Crystals of space group Pmmn that contain copper compared by lattice parameter a, density of states near the Fermi level and formation energy

The table lists the lattice parameter a, density of states near the Fermi level and formation energy of 6 crystals of space group Pmmn that contain copper, all calculated with PBE in SIESTA.

```
crystal  a (Å)  DOS within 0.2 eV of the Fermi level (states/eV per atom)  formation energy (eV/atom)
Cu3Sn     4.33                                                        0.3                        0.02
NiCu2Sn   4.33                                                        0.5                       -0.02
CoCu2Sn   4.30                                                        0.7                        0.14
Cu3Ge     4.24                                                        0.3                       -0.02
AlCu3     4.24                                                        0.3                       -0.23
Cu2SnBi   4.21                                                        0.4                        0.22
```

Across the table, the lattice parameter a and the density of states near the Fermi level vary without a clear connection.